Work function and density of states near the Fermi level of films with (101) faces

Using VASP with rVV10, we calculated the work function and density of states near the Fermi level of 8 films with (101) faces. The table summarises these values. All structures had first been relaxed with PBEsol, and the calculations were then done on those structures.

| crystal | crystal structure | film | work function (eV) | DOS within 0.2 eV of the Fermi level (states/eV per atom) |
|---|---|---|---|---|
| CoNiSi4(101) | P4/mmm | 12.3 Å | 5.0 | 0.26 |
| Ca3Co6As4P2(101) | – | 11 Å, P at the surface | 4.7 | 0.65 |
| CaCo2As2(101) | – | 11 Å, As at the surface | 4.7 | 0.68 |
| MnAl(101) | P4/mmm | 12.8 Å | 4.8 | 0.70 |
| Ca3Co6Sb2As4(101) | – | 11 Å, Sb at the surface | 4.5 | 0.82 |
| Ca3Co6Ge2As4(101) | – | 11 Å, Ge at the surface | 4.5 | 0.84 |
| TlNi2Se2(101) | I4/mmm | 3.7 Å | 4.6 | 0.85 |
| CoMo(101) | P4/mmm | 17.0 Å | 5.3 | 0.88 |

The work function does not follow the density of states near the Fermi level in any clear way across this table. The 4 crystals that contain calcium have a mean work function of 4.6 eV, while the others have a mean of 4.9 eV.